**Table of mean nearest-neighbour distance and band gap for single layers**

The table below gives the mean nearest-neighbour distance and band gap for 16 single layers, all of them calculated with rev-vdW-DF2 in Quantum ESPRESSO 7.5.

```
crystal     mean nearest-neighbour distance (Å)  band gap (eV)
WMoSe2S2                                 2.4535           1.63
SiPbSbAs                                 2.5323           0.51
YVS6                                     2.2907           0.00
PtSeS                                    2.4359           1.43
SnTeS                                    2.7499           0.00
As2Se3                                   2.5318           0.75
HfTiTe2Se2                               2.6579           0.00
PbBrF                                    2.7540           2.98
TiAsI                                    2.6303           0.89
VS2                                      2.3442           0.00
PbPTe3                                   2.6104           1.03
GaInSeS                                  2.5128           1.73
GeSn2Se6                                 2.6221           0.45
ScGe2SbSe5                               2.7532           0.80
Ge2NCl                                   2.1502           1.04
ZrS2                                     2.5671           1.10
```

A similar mean nearest-neighbour distance does not imply a similar band gap here. The mean nearest-neighbour distance of SnTeS is 2.7499 Å and that of PbBrF is 2.7540 Å, but their band gaps are 0.00 eV and 2.98 eV. The mean nearest-neighbour distance and the band gap show no consistent relation across these crystals.